# Crystals of space group I4/mmm: volume per atom and bulk modulus

Here are the volume per atom and bulk modulus for 16 crystals of space group I4/mmm. All values were calculated with MACE-MPA-0+D3(BJ), using MACE 0.3.16.

```json
[
  {"crystal": "C", "volume per atom (Å³)": 5.932, "bulk modulus (GPa)": 424.9},
  {"crystal": "Li2PtH4", "volume per atom (Å³)": 9.239, "bulk modulus (GPa)": 38.2},
  {"crystal": "Mg4ZnO5", "volume per atom (Å³)": 9.472, "bulk modulus (GPa)": 162.8},
  {"crystal": "Sc2Al2InN5", "volume per atom (Å³)": 10.566, "bulk modulus (GPa)": 213.8},
  {"crystal": "Sr2SiO4", "volume per atom (Å³)": 12.073, "bulk modulus (GPa)": 139.0},
  {"crystal": "BaLi2Ta2O7", "volume per atom (Å³)": 12.305, "bulk modulus (GPa)": 112.0},
  {"crystal": "Y7ScIn4N12", "volume per atom (Å³)": 13.707, "bulk modulus (GPa)": 158.1},
  {"crystal": "Ba4Hf2TiSnO12", "volume per atom (Å³)": 14.102, "bulk modulus (GPa)": 158.9},
  {"crystal": "Ba4HfSnPb2O12", "volume per atom (Å³)": 15.294, "bulk modulus (GPa)": 126.8},
  {"crystal": "YBiSbBrO4", "volume per atom (Å³)": 16.579, "bulk modulus (GPa)": 89.7},
  {"crystal": "Ba3Pb2O7", "volume per atom (Å³)": 17.231, "bulk modulus (GPa)": 89.3},
  {"crystal": "Na4BrCl3", "volume per atom (Å³)": 22.828, "bulk modulus (GPa)": 23.5},
  {"crystal": "Ge", "volume per atom (Å³)": 24.371, "bulk modulus (GPa)": 61.6},
  {"crystal": "Sr4Sb2O", "volume per atom (Å³)": 29.777, "bulk modulus (GPa)": 44.4},
  {"crystal": "Cs2Pb2BrCl5", "volume per atom (Å³)": 37.570, "bulk modulus (GPa)": 23.1},
  {"crystal": "Cs2RbI3", "volume per atom (Å³)": 53.327, "bulk modulus (GPa)": 10.4}
]
```

As a rule, a larger volume per atom goes with a lower bulk modulus in this table, with some exceptions. This does not hold for Ba4Hf2TiSnO12 and Li2PtH4. Although Ba4Hf2TiSnO12 has a larger volume per atom, 14.102 Å³ against 9.239 Å³, its bulk modulus of 158.9 GPa is higher than the 38.2 GPa of Li2PtH4. Of all the crystals here, Cs2RbI3 has the largest volume per atom (53.327 Å³), while C has the smallest (5.932 Å³).

One limitation is that calculations of this kind can't tell whether all these crystals can be made. Some of them have only been described on paper.